Computed density of states near the Fermi level and outward shift of the neighbours for point defects in crystals that contain titanium

Calculated values of the density of states near the Fermi level and outward shift of the neighbours for 11 point defects in crystals that contain titanium are summarized below. The calculations used r2SCAN as implemented in the unnamed code.

```
crystal     crystal structure                                                      defect  DOS within 0.4 eV of the Fermi level (states/eV per atom)  mean outward shift of neighbours (Å)
Hf4TiC2N3                 R3m           Ti-on-Hf antisite (site 1 of 4), cell of 30 atoms                                                        0.2                                 -0.05
Ti3TaSi3Ge               Pmm2                         Ta-on-Ge antisite, cell of 32 atoms                                                        0.6                                 -0.03
TiTaSi4                  Amm2                  Si vacancy (site 3 of 4), cell of 29 atoms                                                        0.3                                 -0.02
TiMo                     Cmmm                                Mo vacancy, cell of 31 atoms                                                        1.1                                 -0.02
TiGa3              Cu3Au type                         Ti-on-Ga antisite, cell of 32 atoms                                                        0.5                                 -0.02
Ti8Si5Ge3                P2/m                  Si vacancy (site 4 of 4), cell of 31 atoms                                                        0.6                                 -0.02
Ti4Al2WC3                 R3m  W-on-Al antisite (next to 6 Al and 6 Ti), cell of 40 atoms                                                        0.4                                 -0.01
TiNb2Mo4                 Fmm2                         Nb-on-Ti antisite, cell of 28 atoms                                                        0.8                                  0.01
Ti5Ge3O              P6_3/mcm                                 O vacancy, cell of 35 atoms                                                        0.6                                  0.03
Hf2TiCN2               I4/mmm                                 N vacancy, cell of 29 atoms                                                        0.3                                  0.05
TiNbC2                 P4/mmm         C vacancy (next to 4 Nb and 2 Ti), cell of 31 atoms                                                        0.3                                  0.10
```

Of all entries, the C vacancy in TiNbC2 shows the largest outward shift of the neighbours and the Ti-on-Hf antisite in Hf4TiC2N3 the smallest, at 0.10 Å and -0.05 Å respectively. No systematic connection between the outward shift of the neighbours and the density of states near the Fermi level is apparent in these results.